## Calculated change in volume per atom and maximum atomic spin moment of point defects in crystals that contain nickel

Calculated values of the change in volume per atom and maximum atomic spin moment are presented for 6 point defects in crystals that contain nickel. The calculations were carried out with VASP 6.6.1 at the PBEsol level.

```
crystal  crystal structure                                           defect  change in volume (%)  max. spin moment of an atom (μB)
FeNiPt                P3m1                                         11.1% Cu                 -1.38                             2.754
MnFeNi6             P4/mmm  16.7% Li, −2% biaxial strain in the (001) plane                  0.16                             3.383
CoNiCu                P3m1                                         11.1% Mn                  0.31                             3.100
Fe2CoNi             P4/mmm                                         12.5% Au                  2.36                             2.555
BaNiO3              P6_3mc                       Ag-doped, cell of 30 atoms                  2.85                             0.288
Ni                     hcp                                         6.25% Pt                  3.30                             0.662
```

- In broad terms, the change in volume per atom tends to be smaller where the maximum atomic spin moment is larger.
- One exception is MnFeNi6 with 16.7% Li relative to FeNiPt with 11.1% Cu. The maximum atomic spin moment is 3.383 μB for MnFeNi6 with 16.7% Li and 2.754 μB for FeNiPt with 11.1% Cu, but the change in volume per atom of MnFeNi6 with 16.7% Li, 0.16 %, is larger than the -1.38 % of FeNiPt with 11.1% Cu.
- Across the table, the change in volume per atom spans from -1.38 % in FeNiPt with 11.1% Cu up to 3.30 % in Ni with 6.25% Pt.